## Crystals of space group Amm2: density, volume per atom and minimum direct gap

This table covers 7 crystals of space group Amm2. For each crystal it gives the density, volume per atom and minimum direct gap. The values come from calculations with MS2, run in VASP.

\begin{tabular}{lrrr}
\hline
crystal & density (g/cm³) & volume per atom (Å³) & minimum direct gap (eV) \\
\hline
TiSnO3 & 5.769 & 12.35 & 1.8 \\
Sr2TiPbO6 & 6.267 & 13.94 & 1.8 \\
BaTiO3 & 6.035 & 12.83 & 2.3 \\
TiGeO3 & 4.656 & 12.02 & 2.4 \\
KNbO3 & 4.509 & 13.26 & 2.8 \\
ScNbPb2O6 & 7.726 & 13.93 & 2.9 \\
CaTiO3 & 3.903 & 11.57 & 2.9 \\
\hline
\end{tabular}

Where the density is higher, the volume per atom is usually larger too. TiSnO3 and KNbO3 form an exception. TiSnO3 has the higher density of the two, with 5.769 g/cm³ against 4.509 g/cm³. Its volume per atom, however, is smaller, with 12.35 Å³ against 13.26 Å³. Density equals the mean atomic mass in u divided by the volume per atom in Å³. This ratio times 1.6605 is the density in g/cm³. No crystal in the table has a volume per atom above that of Sr2TiPbO6, which is 13.94 Å³. None has a volume per atom below that of CaTiO3, which is 11.57 Å³.